### Table of surface energy and mean nearest-neighbour distance for films with (11-20) faces that contain antimony

Calculated values of the surface energy and mean nearest-neighbour distance for 10 films with (11-20) faces that contain antimony are collected in the table. The calculations used PET-OMat-S in UPET 0.3.1.

```
crystal             crystal structure   film  surface energy (J/m²)  mean nearest-neighbour distance (Å)
In2SbAs(11-20)                    R3m  4.5 Å                  0.311                                 2.71
HfTiCo2Sb2(11-20)                 R3m  6.3 Å                  1.704                                 2.49
Y2Ni2BiSb(11-20)                  R3m  6.8 Å                  1.127                                 2.67
Al2GaIn2Sb5(11-20)                R3m  9.0 Å                  0.412                                 2.74
AlIn2Sb2N(11-20)                 P3m1  6.2 Å                  0.232                                 2.38
CdSnSb2(11-20)                    R3m  9.4 Å                  0.309                                 2.82
Ga5Sb2As2P(11-20)                 R3m  4.1 Å                  0.375                                 2.44
FeSb(11-20)                 NiAs type  6.0 Å                  1.121                                 2.56
Al3SbAs2(11-20)                  P3m1  4.1 Å                  0.491                                 2.46
GaIn2SbAs2(11-20)                P3m1  4.3 Å                  0.302                                 2.58
```

In this table, no clear link between the mean nearest-neighbour distance and the surface energy can be seen. Looking at the surface energy column, the highest value belongs to HfTiCo2Sb2(11-20) (1.704 J/m²) and the lowest to AlIn2Sb2N(11-20) (0.232 J/m²).